Mean nearest-neighbour distance and elastic constant C13 for a set of crystals of space group P3m1

The table lists the mean nearest-neighbour distance and elastic constant C13 of 15 crystals of space group P3m1, calculated with PBEsol in VASP.

| crystal | mean nearest-neighbour distance (Å) | C13 (GPa) |
|---|---|---|
| Cd5HgTe6 | 2.813 | 27.7 |
| InAuPdSn | 2.733 | 85.8 |
| ScGaSb2 | 2.701 | 37.0 |
| Cd5HgSe3S3 | 2.571 | 40.5 |
| MgCd2TeS2 | 2.560 | 34.5 |
| Zn2HgTe2S | 2.556 | 34.4 |
| BeCd3TeSe3 | 2.507 | 37.1 |
| MgCd2S3 | 2.484 | 42.6 |
| LaEuO3 | 2.368 | 88.8 |
| CuAsS2 | 2.305 | 63.6 |
| Zn3BeSeS3 | 2.277 | 44.7 |
| Ta2VWC2 | 2.113 | 157.8 |
| Al2GaAsN2 | 2.010 | 88.1 |
| NbVBC | 1.970 | 190.9 |
| NbSiC2 | 1.962 | 118.5 |

- The elastic constant C13 ranges from 27.7 GPa for Cd5HgTe6 to 190.9 GPa for NbVBC.
- A higher elastic constant C13 tends to go with a smaller mean nearest-neighbour distance.
- InAuPdSn and BeCd3TeSe3 run against this: InAuPdSn has the higher elastic constant C13 (85.8 GPa against 37.1 GPa), yet its mean nearest-neighbour distance is larger (2.733 Å against 2.507 Å).
- The mean elastic constant C13 is 155.7 GPa among the 3 crystals that contain carbon and 52.1 GPa among the rest.

These results say nothing about whether every crystal listed can be made. Some of them exist only on paper.